Crystals of space group P-6m2 that contain tellurium: density and lattice parameter a

We calculated the density and lattice parameter a of 8 crystals of space group P-6m2 that contain tellurium. The method was LDA, and the runs were done in GPAW 26.7.0. One column is different. The mean atomic mass comes from the formula, not from the calculations.

```
crystal   mean atomic mass (u)  density (g/cm³)  a (Å)
InAuTe2                    142              7.3  4.591
WMoTe4                     132              9.2  3.464
InTe                       121              6.0  4.249
WTeS                       114              9.4  3.282
TaTeS                      114              8.9  3.356
GaInTe2                    110              5.9  4.134
WMoTe2S2                   100              8.3  3.286
GaTe                        99              5.7  4.024
```

InAuTe2 has the largest lattice parameter a here, 4.591 Å. WTeS has the smallest, 3.282 Å. Put the density next to the lattice parameter a. Where the density is higher, the lattice parameter a is mostly smaller. InAuTe2 and GaTe break the pattern. The density of InAuTe2 is higher: 7.3 g/cm³ against 5.7 g/cm³. But its lattice parameter a is larger: 4.591 Å against 4.024 Å. 3 of the crystals contain indium. Their average lattice parameter a comes to 4.325 Å. The other crystals average 3.482 Å.